Computed ionisation energy and minimum direct gap for a set of films with (11-20) faces

For 8 films with (11-20) faces, the table reports ionisation energy and minimum direct gap as obtained from calculations with PBE+D3(BJ). These calculations were carried out in VASP. The geometries used here come from an earlier relaxation with PBE.

```
crystal         crystal structure   film  ionisation energy (eV)  minimum direct gap (eV)
RbKH2(11-20)                 R-3m  8.3 Å                    3.33                     2.38
Cd2SeS(11-20)                P3m1  4.3 Å                    6.03                     2.23
RbLaO2(11-20)                R-3m  7.5 Å                    3.22                     2.07
MgCdSe2(11-20)               P3m1  8.6 Å                    6.07                     2.06
MgZn2O3(11-20)               P3m1  4.9 Å                    5.65                     1.95
Al2AsP(11-20)                P3m1  7.9 Å                    5.66                     1.83
Ge2SnPb(11-20)                R3m  4.5 Å                    4.39                     0.81
InN(11-20)               wurtzite  7.2 Å                    5.33                     0.61
```

The minimum direct gap ranges from 0.61 eV for InN(11-20) to 2.38 eV for RbKH2(11-20). The ionisation energy varies without a clear dependence on the minimum direct gap. A similar minimum direct gap does not imply a similar ionisation energy. RbLaO2(11-20) and MgCdSe2(11-20) have minimum direct gaps of 2.07 eV and 2.06 eV but ionisation energies of 3.22 eV and 6.07 eV.